# Band gap, electron affinity, mean nearest-neighbour distance and ionisation energy of films with (110) faces that contain arsenic

Using r2SCAN as implemented in GPAW, the band gap, electron affinity, mean nearest-neighbour distance and ionisation energy of 6 films with (110) faces that contain arsenic were calculated. The results are shown below.

```
crystal	crystal structure	film	band gap (eV)	electron affinity (eV)	mean nearest-neighbour distance (Å)	ionisation energy (eV)
BeSiAs2(110)	I-42d	15.1 Å	0.650	4.8	2.270	5.401
AlAs(110)	zinc blende	10.0 Å	1.179	4.4	2.439	5.618
GaAs(110)	zinc blende	16.1 Å	1.219	4.0	2.446	5.178
Al7Sb2As5(110)	–	14 Å, Sb at the surface	0.638	4.4	2.462	4.989
TiRhAs(110)	–	8 Å, As at the surface	0.148	4.0	2.470	4.141
InAs(110)	zinc blende	8.6 Å	1.162	4.0	2.622	5.143
```

Crystals with a larger band gap mostly also have a higher ionisation energy. GaAs(110) goes against this trend. Its band gap is larger than that of BeSiAs2(110), 1.219 eV against 0.650 eV. Yet its ionisation energy is lower, 5.178 eV against 5.401 eV. The band gap ranges from 0.148 eV for TiRhAs(110) to 1.219 eV for GaAs(110).